## Density and mean nearest-neighbour distance calculated for crystals that contain oxygen

For 10 crystals that contain oxygen we calculated the density and mean nearest-neighbour distance with PET-OMat-S, using UPET 0.3.1. The results are collected in the table below.

| crystal | structure | density (g/cm³) | mean nearest-neighbour distance (Å) |
|---|---|---|---|
| SnPbO3 | P4mm | 8.7 | 2.16 |
| LiHfTiBiO6 | F-43m | 7.0 | 2.13 |
| LaTiO3 | Pnma | 6.2 | 2.12 |
| Cr2BiSbO6 | R3 | 6.7 | 2.11 |
| WPb2O5 | Pnma | 9.3 | 2.08 |
| Ga2O3 | P-4m2 | 5.3 | 2.05 |
| HfNbV2O8 | Pmmm | 6.0 | 2.00 |
| CrFeO3 | R3c | 5.0 | 1.99 |
| VGa3O7 | R3m | 4.5 | 1.83 |
| LiFePO4 | Fdd2 | 3.5 | 1.70 |

Broadly speaking, the density follows the mean nearest-neighbour distance: where one is larger, the other is usually higher. LiHfTiBiO6 and WPb2O5 depart from this pattern: with 2.13 Å against 2.08 Å, LiHfTiBiO6 has the larger mean nearest-neighbour distance, yet its density of 7.0 g/cm³ is lower than the 9.3 g/cm³ found for WPb2O5. The highest density in the table is that of WPb2O5 (9.3 g/cm³), and the lowest is that of LiFePO4 (3.5 g/cm³).